**Calculated minimum direct gap, volume per atom, formation energy and maximum zone-centre phonon frequency without LO shift of crystals of space group P-3m1**

This table covers 8 crystals of space group P-3m1. Their minimum direct gap, volume per atom, formation energy and maximum zone-centre phonon frequency without LO shift were obtained from calculations with PBEsol in SIESTA.

| crystal | minimum direct gap (eV) | volume per atom (Å³) | formation energy (eV/atom) | max. phonon at Γ, no LO shift (cm⁻¹) |
|---|---|---|---|---|
| MgPb2S3 | 0.830 | 23.35 | -0.887 | 287.1 |
| BaCd2P2 | 0.883 | 24.83 | -0.650 | 261.7 |
| BaMg2P2 | 1.749 | 24.83 | -0.991 | 304.7 |
| Ba2SrO3 | 2.270 | 19.53 | -2.838 | 413.2 |
| Ba2MgS3 | 2.455 | 26.77 | -1.953 | 298.1 |
| Sr2CaSe3 | 2.963 | 28.40 | -2.194 | 234.4 |
| Sr2MgS3 | 3.099 | 23.58 | -2.033 | 319.8 |
| Sr2CaO3 | 3.383 | 15.79 | -3.051 | 473.6 |

Among the crystals listed, Sr2CaO3 has the highest maximum zone-centre phonon frequency without LO shift, at 473.6 cm⁻¹, and Sr2CaSe3 the lowest maximum zone-centre phonon frequency without LO shift, at 234.4 cm⁻¹. In most pairs of crystals, the one whose volume per atom is larger has the lower maximum zone-centre phonon frequency without LO shift. BaMg2P2 has a larger volume per atom than MgPb2S3 (24.83 Å³ against 23.35 Å³), yet its maximum zone-centre phonon frequency without LO shift is higher, at 304.7 cm⁻¹ against 287.1 cm⁻¹. A mean maximum zone-centre phonon frequency without LO shift of 360.2 cm⁻¹ applies to the 4 crystals that contain strontium, while the rest average 287.9 cm⁻¹.